Films with (100) faces: electron affinity, band gap and ionisation energy

For 7 films with (100) faces we calculated the electron affinity, band gap and ionisation energy with vdW-DF, using SIESTA. The results are collected in the table below. The geometries were taken from earlier relaxations performed with PBEsol.

| crystal | crystal structure | film | electron affinity (eV) | band gap (eV) | ionisation energy (eV) |
|---|---|---|---|---|---|
| Sr2ZrTiO6(100) | I4/m | 11.2 Å | 2.91 | 3.048 | 5.961 |
| MgSiO3(100) | C2/m | 12.3 Å | 3.09 | 4.755 | 7.841 |
| Si2Sn(100) | Imma | 4.0 Å, H-capped | 3.51 | 1.499 | 5.010 |
| MgCd4Te3Se2(100) | I-4m2 | 6.7 Å | 3.63 | 1.547 | 5.178 |
| SiGe4(100) | C2/m | 17.2 Å, H-capped | 3.76 | 0.831 | 4.595 |
| Pb5Te2Se3(100) | C2/m | 19.1 Å | 3.84 | 0.854 | 4.694 |
| SiGeO4(100) | P2_1 | 4.4 Å | 4.26 | 4.140 | 8.397 |

A higher ionisation energy is, on the whole, accompanied by a larger band gap. The comparison of SiGeO4(100) with MgSiO3(100) runs counter to this trend. Although SiGeO4(100) has the higher ionisation energy of the two (8.397 eV against 7.841 eV), its band gap is smaller (4.140 eV against 4.755 eV). Of the crystals considered, SiGeO4(100) has the highest ionisation energy, at 8.397 eV, whereas SiGe4(100), at 4.595 eV, has the lowest. The 3 crystals that contain oxygen have a mean ionisation energy of 7.400 eV, compared with 4.869 eV for the remainder.